### Calculated formation energy, density, mean nearest-neighbour distance and minimum direct gap for crystals of three elements

The table below lists the formation energy, density, mean nearest-neighbour distance and minimum direct gap of 9 crystals of three elements, all calculated with MS2 in GPAW.

```
crystal      structure  formation energy (eV/atom)  density (g/cm³)  mean nearest-neighbour distance (Å)  minimum direct gap (eV)
TaInPt    half-Heusler                       -0.39            13.78                                 2.68                    1.067
TaGaPt    half-Heusler                       -0.58            13.78                                 2.59                    1.018
TaAlPt    half-Heusler                       -0.62            12.33                                 2.60                    0.577
NbFeSb    half-Heusler                       -0.36             8.79                                 2.55                    1.420
HfTeF2          P4/mmm                       -2.35             6.09                                 2.24                    0.349
Ge4TeSe3           R3m                       -0.15             5.86                                 2.67                    0.180
Ag3BrCl2         P-6m2                       -0.32             5.86                                 2.79                    0.995
VCu3Se4          P-43m                       -0.44             5.45                                 2.37                    1.384
ScHF2           P4/mmm                       -2.72             2.20                                 1.98                    3.809
```

Crystals with a larger mean nearest-neighbour distance mostly have a higher formation energy as well, although this is a tendency rather than a strict rule. TaAlPt and NbFeSb go against this. The mean nearest-neighbour distance is larger for TaAlPt (2.60 Å) than for NbFeSb (2.55 Å), whereas the formation energy of TaAlPt, -0.62 eV/atom, is lower than that of NbFeSb, -0.36 eV/atom.